The table below holds calculated values of transverse speed of sound, density of states near the Fermi level and shear modulus for 10 crystals that contain niobium. All of them come from PBEsol runs in the unnamed code.

```
crystal           transverse speed of sound (km/s)  DOS within 0.2 eV of the Fermi level (states/eV per atom)  shear modulus (GPa)
Ta6Nb (R-3)                                    2.0                                                       1.36                   65
Nb2F (Fmmm)                                    2.8                                                       0.57                   55
TiNb2GeC4 (P3m1)                               2.9                                                       0.42                   47
Nb2SiC (P-6m2)                                 3.4                                                       0.43                   78
NbWO4 (Cmmm)                                   3.9                                                       0.48                  125
Nb2Cr2CN (P4mm)                                4.6                                                       0.43                  170
TiNbPC (P4/mmm)                                4.7                                                       0.49                  132
YNbN2 (P6_3/mmc)                               4.8                                                       0.02                  170
NbSi2 (P6_422)                                 5.1                                                       0.39                  149
TiNbCN (C2/m)                                  5.4                                                       0.35                  195
```

In most pairs of crystals, the one with the higher transverse speed of sound has the lower density of states near the Fermi level. TiNbPC breaks the pattern relative to TiNb2GeC4. Its transverse speed of sound is higher (4.7 km/s against 2.9 km/s), and still its density of states near the Fermi level is higher (0.49 states/eV per atom against 0.42 states/eV per atom).